For 11 crystals of space group I-4m2, the elastic constant C33 and formation energy were computed at the PBEsol level in GPAW and are listed here.

```
crystal,C33 (GPa),formation energy (eV/atom)
AlB2AsP2,247.9,-0.17
Al2BSbAs2,137.9,0.07
AlIn2AsN2,112.8,-0.26
CsGaF4,21.7,-2.62
ScGeSe2I,94.2,-0.80
Si2Ge3Sn,117.0,0.06
Zn2HgTe2Se,67.5,-0.37
MgHg2Te3,48.1,-0.38
Al2InAs3,95.5,-0.34
KLiCdTe2,38.6,-0.82
Al2InAs2N,93.3,-0.34
```

Al2BSbAs2 came out with the highest formation energy, 0.07 eV/atom, while CsGaF4 had the lowest formation energy, -2.62 eV/atom. As a tendency, a higher formation energy went with a higher elastic constant C33 in this table. An exception to this was found in Zn2HgTe2Se compared with ScGeSe2I: -0.37 eV/atom against -0.80 eV/atom for the formation energy, which is higher for Zn2HgTe2Se, but 67.5 GPa against 94.2 GPa for the elastic constant C33, which is lower for Zn2HgTe2Se.